Table of shear modulus, density of states near the Fermi level and elastic constant C44 for crystals that contain germanium

This page collects 15 crystals that contain germanium together with their shear modulus, density of states near the Fermi level and elastic constant C44, which we calculated with LDA using VASP. The mean atomic mass is not a result of the calculations but follows directly from the chemical formula.

| crystal | mean atomic mass (u) | shear modulus (GPa) | DOS within 0.2 eV of the Fermi level (states/eV per atom) | C44 (GPa) |
|---|---|---|---|---|
| Cd2Ge (antifluorite) | 99 | 10.51 | 0.241 | 12 |
| GeSn (rock salt) | 96 | 22.07 | 0.520 | 9 |
| SrGeS3 (cubic perovskite) | 51 | 32.86 | 0.456 | 24 |
| GeSn (wurtzite) | 96 | 33.57 | 0.041 | 27 |
| TiGe (rock salt) | 60 | 35.03 | 0.311 | 8 |
| ZnNi2Ge (Heusler) | 64 | 43.73 | 0.453 | 89 |
| LaGe3 (Cu3Au type) | 89 | 47.58 | 0.585 | 56 |
| ZrGe (rock salt) | 82 | 54.19 | 0.246 | 26 |
| LiAlGe (half-Heusler) | 36 | 54.30 | 0.030 | 60 |
| NbGe (rock salt) | 83 | 61.71 | 0.723 | 26 |
| Cr3Ge2 (P-6m2) | 60 | 69.86 | 0.685 | 56 |
| Co2NiGe2 (P3m1) | 64 | 76.89 | 0.822 | 60 |
| CdGeN2 (R-3m) | 53 | 89.24 | 0.177 | 51 |
| MnCo2Ge (Heusler) | 61 | 104.62 | 0.395 | 146 |
| MoSiGe (I4mm) | 66 | 164.93 | 0.122 | 178 |

The elastic constant C44 ranges from 8 GPa for TiGe up to 178 GPa for MoSiGe. The elastic constant C44 and the shear modulus broadly move together here, with a higher elastic constant C44 typically paired with a higher shear modulus. ZnNi2Ge and CdGeN2 break the pattern: ZnNi2Ge has the higher elastic constant C44 of the two (89 GPa versus 51 GPa), and still its shear modulus (43.73 GPa) is lower than that of CdGeN2 (89.24 GPa). The same happens with LaGe3 and NbGe: although the elastic constant C44 of LaGe3 is higher (56 GPa compared with 26 GPa), the shear modulus of LaGe3 is lower, at 47.58 GPa against 61.71 GPa for NbGe.